Calculations with HSE06 in the unnamed plane-wave code were carried out for 6 crystals of space group I4/m. The table lists the resulting maximum atomic spin moment, volume per atom and density. The mean atomic mass was not a result of the calculations. It followed from the chemical formula.

```
crystal    mean atomic mass (u)  max. spin moment of an atom (μB)  volume per atom (Å³)  density (g/cm³)
CrPt4                    166.46                              3.57                  15.2           18.244
CrPd4                     95.54                              3.67                  15.1           10.526
Sr2CaRuO6                 41.24                              1.19                  13.5            5.081
Sr2LiRuO6                 37.92                              0.64                  11.9            5.282
Ca2LiRuO6                 28.42                              0.66                  11.0            4.287
Mg4VO5                    22.82                              2.38                   9.5            4.006
```

CrPt4 came out with the largest volume per atom, 15.2 Å³. At the other end, Mg4VO5 gave 9.5 Å³. The order of the entries by mean atomic mass was identical to their order by volume per atom. CrPt4 and CrPd4 had nearly the same volume per atom (15.2 Å³ and 15.1 Å³) but clearly different mean atomic mass: 166.46 u against 95.54 u.